Screening results: electron affinity, minimum direct gap and ionisation energy for films that contain selenium

Using PySCF with PBEsol, we computed the electron affinity, minimum direct gap and ionisation energy for a set of 16 films that contain selenium, listed in the table that follows. The geometries used here come from an earlier relaxation with PBE.

| crystal | crystal structure | film | electron affinity (eV) | minimum direct gap (eV) | ionisation energy (eV) |
|---|---|---|---|---|---|
| In2CdSe4(101) | I-42m | 15.9 Å | 5.01 | 0.771 | 5.8 |
| Cd3Te2Se(010) | Imm2 | 20.6 Å | 4.45 | 0.806 | 5.3 |
| BaAg2SnSe4(001) | I222 | 12.9 Å | 4.39 | 0.489 | 4.9 |
| Cd2SeS(11-20) | P3m1 | 8.6 Å | 4.26 | 1.666 | 5.9 |
| BiSeI(010) | Pnma | 6.3 Å | 4.10 | 1.389 | 5.5 |
| Hg3TeSeS(11-20) | P3m1 | 4.5 Å | 4.00 | 1.298 | 5.3 |
| KSbSe2(001) | P2/c | 18.8 Å | 3.99 | 0.982 | 5.0 |
| GeSn2Te2Se(11-20) | P3m1 | 4.3 Å | 3.90 | 1.004 | 4.8 |
| CdSe(110) | zinc blende | 4.4 Å | 3.80 | 1.976 | 5.8 |
| Cs3RbAg2Au6Se6(010) | – | 11 Å, Ag at the surface | 3.64 | 0.930 | 4.6 |
| Zn2SeS(10-10) | P6_3mc | 3.4 Å | 3.58 | 2.229 | 5.8 |
| Pb5Se4S(010) | Immm | 12.4 Å | 3.56 | 0.995 | 4.6 |
| Pb3SeS2(11-20) | P-3m1 | 8.6 Å | 3.45 | 1.310 | 4.7 |
| Sn2Pb3Se3S2(11-20) | R-3m | 4.3 Å | 3.43 | 1.391 | 4.8 |
| La2Se2S(11-20) | P-6m2 | 7.0 Å | 2.80 | 0.542 | 3.3 |
| CsRbAu2Se2(010) | – | 11 Å, Rb at the surface | 2.61 | 1.410 | 4.0 |

In2CdSe4(101) stands out with the largest electron affinity in the table (5.01 eV), and CsRbAu2Se2(010) has the smallest electron affinity (2.61 eV). There is a general tendency for a higher ionisation energy to come with a larger electron affinity, with some exceptions. Compare BaAg2SnSe4(001) with CdSe(110): the electron affinity is larger for BaAg2SnSe4(001) (4.39 eV against 3.80 eV), while the ionisation energy is lower (4.9 eV against 5.8 eV). We also see an exception in KSbSe2(001) compared with Zn2SeS(10-10). At 3.99 eV, KSbSe2(001) has a larger electron affinity than Zn2SeS(10-10) (3.58 eV), but a lower ionisation energy (5.0 eV against 5.8 eV). Splitting the table helps here: crystals that contain cadmium (4 of them) average 4.38 eV in electron affinity, the remaining ones 3.62 eV.